# Computed degree of spin polarisation near the Fermi level and density of states near the Fermi level for crystals that contain magnesium

This table collects r2SCAN+rVV10 results for the degree of spin polarisation near the Fermi level and density of states near the Fermi level of 6 crystals that contain magnesium. I performed the calculations with VASP. Before these calculations, I relaxed the crystal structures with a different method, PBE. Note on the mass column: these values follow from the formulas and were not computed.

```
crystal	structure	degree of spin polarisation (%)	DOS within 0.2 eV of the Fermi level (states/eV per atom)	mean atomic mass (u)
Mg7V	Fm-3m	23.58	0.651	27.63
Mg7Ti	Fm-3m	22.76	0.485	27.25
MgFeO3	R-3	100.00	0.586	25.63
Mg7Mn	Fm-3m	27.61	0.560	28.13
CeMgBiSb	P4/nmm	86.07	1.316	123.79
MgFe2B2	I4/mmm	11.72	0.424	31.52
```

MgFeO3 shows the highest degree of spin polarisation near the Fermi level in the table, 100.00 %, while MgFe2B2 shows the lowest, 11.72 %. A higher degree of spin polarisation near the Fermi level mostly goes along with a higher density of states near the Fermi level in this set. An exception: MgFeO3 has a higher degree of spin polarisation near the Fermi level than Mg7V (100.00 % against 23.58 %), yet its density of states near the Fermi level of 0.586 states/eV per atom is lower than the 0.651 states/eV per atom of Mg7V.